Quantum ESPRESSO was used with PBE for all entries. The table holds surface energy, minimum direct gap and electron affinity. It covers 10 films that contain sulfur.

| crystal | crystal structure | film | surface energy (J/m²) | minimum direct gap (eV) | electron affinity (eV) |
|---|---|---|---|---|---|
| InCuSeS(010) | Cc | 12.1 Å | 0.34 | 0.479 | 4.535 |
| CuAgS(010) | Cmcm | 10.3 Å | 0.27 | 0.906 | 4.329 |
| CdS(110) | zinc blende | 16.5 Å | 0.35 | 1.343 | 4.646 |
| AlInS3(11-20) | R3c | 9.5 Å | 0.35 | 1.363 | 4.822 |
| Ba2ScTaS6(11-20) | R-3 | 7.1 Å | 0.36 | 1.574 | 4.413 |
| Zn4CdTe4S(100) | Imm2 | 6.5 Å | 0.27 | 1.746 | 3.678 |
| Pb5SeS4(100) | Immm | 4.3 Å | 0.17 | 1.790 | 3.153 |
| Mg3Cd3Te2SeS3(10-10) | P31m | 6.5 Å | 0.29 | 2.148 | 3.809 |
| Zn4SeS3(010) | Cm | 3.9 Å | 0.28 | 2.710 | 3.342 |
| Li2ScBiS4(010) | C2/m | 3.8 Å | 0.37 | 2.897 | 2.950 |

There is an inverse trend here. Where the electron affinity is larger, the minimum direct gap is mostly smaller. AlInS3(11-20) and InCuSeS(010) break this trend. AlInS3(11-20) has the larger electron affinity of the two, 4.822 eV against 4.535 eV. Yet its minimum direct gap is larger: 1.363 eV against 0.479 eV.